The table lists density of states near the Fermi level and work function for 10 films with (111) faces. All values were calculated at the r2SCAN+rVV10 level with VASP. The crystal structures were relaxed beforehand with PBEsol.

| crystal | crystal structure | film | DOS within 0.2 eV of the Fermi level (states/eV per atom) | work function (eV) |
|---|---|---|---|---|
| AgPt3(111) | Cu3Au type | 9.1 Å | 0.79 | 5.37 |
| ZnPt3(111) | Cu3Au type | 6.7 Å | 0.90 | 5.29 |
| NiCu3(111) | Cu3Au type | 8.2 Å | 0.46 | 4.94 |
| Fe3Pd(111) | Cu3Au type | 8.5 Å | 1.03 | 4.92 |
| AlFe3(111) | Cu3Au type | 4.2 Å | 0.76 | 4.91 |
| Fe3Ge(111) | Cu3Au type | 8.3 Å | 0.69 | 4.72 |
| Ga3Au2Sb(111) | – | 14 Å, Sb at the surface | 0.32 | 4.43 |
| W(111) | bcc | 3.6 Å | 1.49 | 4.34 |
| Rb2WCl6(111) | Fm-3m | 17.0 Å | 1.24 | 4.09 |
| LaB6(111) | Pm-3m | 11.9 Å | 0.11 | 3.96 |

Knowing the work function tells little about the density of states near the Fermi level here.